Crystals of space group Pmm2, calculated lattice parameter a, estimated Vickers hardness and formation energy

Values of lattice parameter a, estimated Vickers hardness and formation energy are given for 7 crystals of space group Pmm2. All were obtained from LDA calculations performed with VASP.

<table>
<tr><th>crystal</th><th>a (Å)</th><th>estimated Vickers hardness (GPa)</th><th>formation energy (eV/atom)</th></tr>
<tr><td>AlGaIn2Sb2As2</td><td>4.2574</td><td>4.2</td><td>-0.161</td></tr>
<tr><td>AlGaIn2Sb3As</td><td>4.3552</td><td>4.0</td><td>-0.116</td></tr>
<tr><td>Al4AsP3</td><td>3.8847</td><td>6.9</td><td>-0.567</td></tr>
<tr><td>AlGaIn2As4</td><td>4.1214</td><td>5.2</td><td>-0.281</td></tr>
<tr><td>AlGaIn2Sb4</td><td>4.4394</td><td>3.9</td><td>-0.094</td></tr>
<tr><td>Al6Sb2As3P</td><td>4.0892</td><td>5.5</td><td>-0.344</td></tr>
<tr><td>AlGaIn2SbAs3</td><td>4.2061</td><td>4.8</td><td>-0.228</td></tr>
</table>

Ranking the crystals by estimated Vickers hardness gives the reverse of the sequence obtained by ranking them by lattice parameter a. Of the crystals listed, Al4AsP3 has the highest estimated Vickers hardness (6.9 GPa) and AlGaIn2Sb4 the lowest (3.9 GPa).